Crystals of space group R3m, elastic constant C44, Poisson's ratio and mean nearest-neighbour distance

For each of 12 crystals of space group R3m, the table gives elastic constant C44, Poisson's ratio and mean nearest-neighbour distance. These are PET-MAD-S 1.6 results obtained with UPET 0.3.1.

```
crystal       C44 (GPa)  Poisson's ratio  mean nearest-neighbour distance (Å)
NaAgBrCl           12.7           0.3494                                 2.83
Al2In3Sb3As2       22.3           0.2893                                 2.63
AlInBiP            22.8           0.3087                                 2.60
Ga2In2Sb3P         23.2           0.2841                                 2.63
AlGa4Sb5           24.3           0.2620                                 2.66
MgPb3Te2Se2        29.4           0.2936                                 3.04
Ga7Sb5As2          29.9           0.2443                                 2.57
CdSnN2             35.7           0.3417                                 2.08
MoGeC2             70.5           0.2952                                 2.00
WSiC2              87.6           0.2951                                 1.92
TiWMoC2           100.9           0.3115                                 2.11
Si4GeC5           150.1           0.1701                                 1.89
```

The highest elastic constant C44 belongs to Si4GeC5, at 150.1 GPa. The lowest belongs to NaAgBrCl, at 12.7 GPa. As a tendency, elastic constant C44 is lower in crystals whose mean nearest-neighbour distance is larger.

The tendency does not hold for MgPb3Te2Se2 and Al2In3Sb3As2. Although the mean nearest-neighbour distance of MgPb3Te2Se2 (3.04 Å) is larger than that of Al2In3Sb3As2 (2.63 Å), its elastic constant C44 (29.4 GPa) is higher than that of Al2In3Sb3As2 (22.3 GPa). The 4 crystals that contain carbon have a mean elastic constant C44 of 102.3 GPa, the others one of 25.0 GPa.